# Crystals that contain magnesium: calculated volume per atom, minimum direct gap and density

Listed below are 6 crystals that contain magnesium together with their volume per atom, minimum direct gap and density. These values were obtained from calculations with B3PW91 performed in VASP. The mean atomic mass required no calculation of the crystal and was obtained from the formula alone.

| crystal | volume per atom (Å³) | minimum direct gap (eV) | density (g/cm³) | mean atomic mass (u) |
|---|---|---|---|---|
| MgGeN2 (I-42d) | 11.7 | 4.3 | 4.417 | 31 |
| MgHfN2 (R-3m) | 11.2 | 3.9 | 8.592 | 58 |
| MgZrN2 (R-3m) | 11.4 | 3.6 | 5.212 | 36 |
| Mg2PbS3 (P-3m1) | 20.6 | 3.0 | 4.739 | 59 |
| MgTiN2 (R-3m) | 9.7 | 2.9 | 4.276 | 25 |
| MgSiAs2 (I-42d) | 23.5 | 2.3 | 3.571 | 51 |

The density and the minimum direct gap tended to rise together: where the density was higher, the minimum direct gap was usually larger as well. This did not hold for MgZrN2 and MgGeN2. The density of MgZrN2, 5.212 g/cm³, exceeded that of MgGeN2, 4.417 g/cm³, but the minimum direct gap of MgZrN2 was smaller, at 3.6 eV against 4.3 eV.

The series MgTiN2 2.9 eV, MgZrN2 3.6 eV, MgHfN2 3.9 eV showed a minimum direct gap that rose with each step down the group. Of the crystals in the table, MgGeN2 had the largest minimum direct gap, at 4.3 eV, and MgSiAs2 the smallest, at 2.3 eV.